Computed Young's modulus and volume per atom for crystals with the zinc-blende structure

The table holds 15 crystals with the zinc-blende structure with their Young's modulus and volume per atom, all calculated with MACE-MPA-0+D3(BJ) using MACE.

<table>
<tr><th>crystal</th><th>Young's modulus (GPa)</th><th>volume per atom (Å³)</th></tr>
<tr><td>CdTe</td><td>28.93</td><td>35.1</td></tr>
<tr><td>CdSe</td><td>30.33</td><td>28.9</td></tr>
<tr><td>AlSb</td><td>67.09</td><td>28.9</td></tr>
<tr><td>InAs</td><td>54.39</td><td>28.7</td></tr>
<tr><td>GaSb</td><td>66.21</td><td>28.7</td></tr>
<tr><td>InP</td><td>75.06</td><td>26.0</td></tr>
<tr><td>CdS</td><td>33.96</td><td>25.3</td></tr>
<tr><td>GaAs</td><td>94.49</td><td>22.8</td></tr>
<tr><td>ZnSe</td><td>70.26</td><td>22.8</td></tr>
<tr><td>GaP</td><td>102.12</td><td>20.2</td></tr>
<tr><td>AlP</td><td>114.72</td><td>20.1</td></tr>
<tr><td>BSb</td><td>149.77</td><td>18.3</td></tr>
<tr><td>ZnO</td><td>108.74</td><td>12.2</td></tr>
<tr><td>GeC</td><td>277.69</td><td>12.1</td></tr>
<tr><td>AlN</td><td>298.97</td><td>10.5</td></tr>
</table>

Where the Young's modulus is higher, the volume per atom is usually smaller. The rule is not strict. AlSb and CdS do not fit the trend: Young's modulus 67.09 GPa against 33.96 GPa, yet volume per atom 28.9 Å³ against 25.3 Å³, so the volume per atom of AlSb is larger. In CdS 25.3 Å³, CdSe 28.9 Å³, CdTe 35.1 Å³, where only one element changes down a group, the volume per atom increases every time.